Using SIESTA at the LDA level, I obtained the maximum atomic spin moment and density of states near the Fermi level for 11 point defects in crystals that contain oxygen, as tabulated below. The geometries come from an earlier relaxation with PBE, not from the method used for the properties.

| crystal | crystal structure | defect | max. spin moment of an atom (μB) | DOS within 0.4 eV of the Fermi level (states/eV per atom) |
|---|---|---|---|---|
| BaSrRu2O6 | Amm2 | Cl-doped, cell of 30 atoms | 0.00 | 0.653 |
| MoO2 | P4_2/mnm | Mo vacancy, cell of 23 atoms | 1.23 | 0.629 |
| PtRhO4 | Cmmm | Fe-doped, cell of 24 atoms | 1.35 | 0.628 |
| Fe4O3F5 | Amm2 | O vacancy (site 2 of 3), cell of 23 atoms | 3.65 | 0.588 |
| Ba2TiRuO6 | P4/mmm | Bi-doped, cell of 40 atoms | 0.20 | 0.495 |
| TaVRe2O8 | Cmmm | V-on-Re antisite, cell of 24 atoms | 0.87 | 0.437 |
| V2In2S3O3 | C2 | 11.1% Cl | 1.86 | 0.434 |
| Ti3WO8 | Cmmm | Bi-doped, cell of 24 atoms | 0.30 | 0.422 |
| Na2IrO3 | C2/m | 25% Bi | 0.54 | 0.412 |
| Sr2MgReO6 | Fm-3m | S-doped, cell of 40 atoms | 0.00 | 0.365 |
| TiVO4 | Pc | O interstitial, cell of 37 atoms | 0.99 | 0.364 |

I find no clear relation between the maximum atomic spin moment and the density of states near the Fermi level in this set. Among the crystals, 3 contain vanadium. Their mean density of states near the Fermi level is 0.412 states/eV per atom, compared with 0.524 states/eV per atom for the others.